Formation energy, mean nearest-neighbour distance and density in a set of crystals that contain gold

The table below lists formation energy, mean nearest-neighbour distance and density for 10 crystals that contain gold, calculated with SevenNet-0 in SevenNet 0.13.0. The mean atomic masses were worked out from the formulas alone.

| crystal | formation energy (eV/atom) | mean atomic mass (u) | mean nearest-neighbour distance (Å) | density (g/cm³) |
|---|---|---|---|---|
| NaSc2AuO4 (C2/m) | -2.551 | 46.73 | 2.08 | 5.406 |
| InAuO2 (P6_3/mmc) | -1.023 | 85.95 | 2.12 | 9.262 |
| MnCoNi5Au (Pmmm) | 0.058 | 75.54 | 2.48 | 10.602 |
| CuAuSn2 (Pmma) | -0.102 | 124.48 | 2.71 | 9.568 |
| LiGa2Au (Heusler) | -0.342 | 85.84 | 2.77 | 8.699 |
| In7Au4Pd (P-43m) | -0.216 | 141.50 | 2.84 | 9.806 |
| Au2Pd (I4/mmm) | -0.067 | 166.79 | 2.86 | 16.063 |
| Cs2YAuCl6 (Fm-3m) | -1.807 | 76.44 | 2.90 | 3.957 |
| Ce4CdCu2Au (Pmmm) | -0.218 | 124.62 | 2.96 | 9.014 |
| AuBi3 (Cu3Au type) | 0.149 | 205.98 | 3.42 | 12.102 |

Broadly, a higher mean atomic mass comes with a larger mean nearest-neighbour distance in this table, although the pattern is not strict. The tendency does not hold for CuAuSn2 and Cs2YAuCl6. Although CuAuSn2 has the higher mean atomic mass, 124.48 u compared with 76.44 u, its mean nearest-neighbour distance of 2.71 Å is smaller than the 2.90 Å of Cs2YAuCl6. AuBi3 has the largest mean nearest-neighbour distance here, at 3.42 Å, and NaSc2AuO4 the smallest, at 2.08 Å. A pair close in mean atomic mass but not in mean nearest-neighbour distance is InAuO2 and LiGa2Au: mean atomic mass 85.95 u and 85.84 u, mean nearest-neighbour distance 2.12 Å and 2.77 Å.